### Films with (001) faces: surface energy and mean nearest-neighbour distance

This table collects calculated surface energy and mean nearest-neighbour distance for 11 films with (001) faces. The calculations were carried out in UPET with PET-MAD-S 1.6.

| crystal | crystal structure | film | surface energy (J/m²) | mean nearest-neighbour distance (Å) |
|---|---|---|---|---|
| NbWSi4(001) | I4_1/amd | 8.0 Å | 2.1 | 2.5207 |
| Zr2TaC2N(001) | I4/mmm | 13.7 Å | 1.9 | 2.1933 |
| Al2O3(001) | C2/m | 21.9 Å | 1.7 | 1.7725 |
| NbC(001) | rock salt | 6.7 Å | 1.5 | 2.1750 |
| NiRhAs(001) | P4/nmm | 12.2 Å | 1.5 | 2.4053 |
| IrSi(001) | P2_13 | 7.1 Å | 1.4 | 2.4250 |
| TiO2(001) | Pnma | 4.5 Å | 0.8 | 1.8407 |
| IrS2(001) | Pa-3 | 11.3 Å | 0.7 | 2.3210 |
| ZnP2(001) | P4_32_12 | 13.8 Å | 0.6 | 2.2293 |
| Li9Bi2Sb(001) | Immm | 21.0 Å | 0.6 | 2.7955 |
| NaPF6(001) | Fm-3m | 3.9 Å | 0.2 | 1.6919 |

Li9Bi2Sb(001) comes out with the largest mean nearest-neighbour distance in the table, 2.7955 Å, whilst NaPF6(001) has the smallest mean nearest-neighbour distance, 1.6919 Å. The mean nearest-neighbour distance and the surface energy do not appear to be related in any obvious way here. Zr2TaC2N(001) (mean nearest-neighbour distance 2.1933 Å) and ZnP2(001) (mean nearest-neighbour distance 2.2293 Å) are nearly identical in mean nearest-neighbour distance but not in surface energy, which is 1.9 J/m² and 0.6 J/m² respectively.